## Band gap, ionisation energy and electron affinity across films that contain cadmium

Here is a table of 7 films that contain cadmium with their band gap, ionisation energy and electron affinity, all calculated with PBE+D3(BJ) in GPAW. Before these calculations, the structures had been relaxed with a different method, PBEsol.

| crystal | crystal structure | film | band gap (eV) | ionisation energy (eV) | electron affinity (eV) |
|---|---|---|---|---|---|
| Cd2SeS(11-20) | P3m1 | 4.2 Å | 2.46 | 6.0 | 3.508 |
| MgZn2CdS4(11-20) | P3m1 | 9.8 Å | 2.35 | 6.0 | 3.676 |
| MgCdTe2(11-20) | P3m1 | 9.1 Å | 2.11 | 5.6 | 3.530 |
| ZnCdSeS(11-20) | R3m | 6.0 Å | 1.93 | 5.8 | 3.838 |
| Cd2AsCl(11-20) | R3m | 4.4 Å | 1.86 | 5.5 | 3.678 |
| CdTe(11-20) | wurtzite | 11.5 Å | 1.54 | 5.3 | 3.797 |
| Na2CdSnS4(001) | I-42m | 6.6 Å | 0.69 | 6.4 | 5.755 |

The highest ionisation energy in the table belongs to Na2CdSnS4(001) (6.4 eV), and the lowest to CdTe(11-20) (5.3 eV). The ionisation energy does not say much about the band gap here. The two do not follow any clear pattern. The 4 crystals that contain sulfur have a mean ionisation energy of 6.0 eV, while the rest average 5.5 eV.